For 8 crystals that contain magnesium, the following table gives the density of states near the Fermi level, mean nearest-neighbour distance and density as calculated with r2SCAN+D4 in VASP. We take the mean atomic mass directly from the formula rather than from the calculations.

```
crystal     structure  DOS within 0.2 eV of the Fermi level (states/eV per atom)  mean nearest-neighbour distance (Å)  mean atomic mass (u)  density (g/cm³)
MgAu        CsCl type                                                       0.27                               2.8184                   111            10.66
MgAg2            Cmcm                                                       0.30                               2.8202                    80             7.63
MgAgSb         P4/nmm                                                       0.29                               2.9038                    85             6.37
MgAg        CsCl type                                                       0.27                               2.8470                    66             6.18
MgAg             R-3m                                                       0.30                               2.8889                    66             6.01
Mg2Cd2TeS3       Pmmm                                                       0.06                               2.6925                    62             4.90
LiMg2Ag       Heusler                                                       0.32                               2.8606                    41             3.76
SrMg        CsCl type                                                       0.87                               3.6236                    56             2.54
```

The density of states near the Fermi level ranges from 0.06 states/eV per atom for Mg2Cd2TeS3 to 0.87 states/eV per atom for SrMg. The table shows a general tendency for the density of states near the Fermi level to increase along with the mean nearest-neighbour distance, although not in every case. Compared with LiMg2Ag, MgAgSb has a larger mean nearest-neighbour distance, 2.9038 Å against 2.8606 Å, but a density of states near the Fermi level that is lower, 0.29 states/eV per atom against 0.32 states/eV per atom.